For this exercise, the densities of states near the Fermi level of 8 crystals of space group Pmm2 that contain nitrogen were calculated with r2SCAN, using VASP, and collected in the table below. The calculations started from structures that had been relaxed with rev-vdW-DF2. We obtained the mean atomic mass from the formula of each crystal, not from the calculations.

| crystal | mean atomic mass (u) | DOS within 0.2 eV of the Fermi level (states/eV per atom) |
|---|---|---|
| Al2B2AsN3 | 24 | 0.203 |
| InB3N4 | 25 | 0.083 |
| GaBSbN | 54 | 0.284 |
| InBSbN | 65 | 0.312 |
| AlB3Sb2N2 | 41 | 0.093 |
| Al2B2PN3 | 19 | 0.148 |
| AlBSbN | 43 | 0.226 |
| B3SbN4 | 26 | 0.202 |

Of all entries, InBSbN had the highest density of states near the Fermi level (0.312 states/eV per atom) and InB3N4 the lowest density of states near the Fermi level (0.083 states/eV per atom). Crystals with a higher mean atomic mass mostly had a higher density of states near the Fermi level as well, though the tendency was not strict. This did not hold for AlB3Sb2N2 and Al2B2AsN3. Although the mean atomic mass was higher for AlB3Sb2N2 (41 u) than for Al2B2AsN3 (24 u), the density of states near the Fermi level of AlB3Sb2N2 (0.093 states/eV per atom) was lower than that of Al2B2AsN3 (0.203 states/eV per atom). The series AlBSbN 0.226 states/eV per atom, GaBSbN 0.284 states/eV per atom, InBSbN 0.312 states/eV per atom replaced a single element by the next one down its group, and each replacement raised the density of states near the Fermi level. For the 5 entries that contain antimony, the mean density of states near the Fermi level came to 0.223 states/eV per atom, whereas the other entries gave 0.145 states/eV per atom.

It should be kept in mind that calculations like these do not show whether all of these crystals can be made. Some exist only on paper.